## The substitution energy, change in volume per atom and distance to the site's neighbours of point defects in crystals that contain sulfur

This table brings together 7 point defects in crystals that contain sulfur and their substitution energy, change in volume per atom and distance to the site's neighbours. The numbers come from LDA calculations run in GPAW.

```
crystal     crystal structure                                                              defect  substitution energy (eV)  change in volume (%)  mean distance to neighbours (Å)
Y4P2S3                  P-6m2                                           F-doped, cell of 27 atoms                    -2.737                 -3.65                            2.395
AgGaS2                  I-42d                                          Mg-doped, cell of 32 atoms                    -1.125                  1.28                            2.447
Cr2CdS4                spinel                                          Cu-doped, cell of 28 atoms                     0.432                 -3.31                            2.262
Zn2Cd3TeS4                R3m                                          Mn-doped, cell of 30 atoms                     1.453                  0.30                            2.498
MgHgS2                    R3m                                          Li-doped, cell of 28 atoms                     1.605                 -1.22                            2.385
MgZn2S3                  P3m1  Sn-doped, +1% biaxial strain in the (0001) plane, cell of 24 atoms                     2.035                  3.21                            2.697
ZnS                       R3m                                          Sb-doped, cell of 24 atoms                     3.256                  3.06                            2.495
```

As a rule of thumb, the change in volume per atom tends to be larger where the distance to the site's neighbours is larger. There are exceptions. Not all crystals follow this pattern. The distance to the site's neighbours is larger for F-doped Y4P2S3 (2.395 Å) than for Cu-doped Cr2CdS4 (2.262 Å), whereas the change in volume per atom of F-doped Y4P2S3 (-3.65 %) is smaller than that of Cu-doped Cr2CdS4 (-3.31 %). Looking down the distance to the site's neighbours column, the largest value belongs to Sn-doped MgZn2S3 (2.697 Å) and the smallest to Cu-doped Cr2CdS4 (2.262 Å). All defects here are neutral. Their energies refer to atoms exchanged with the pure elements.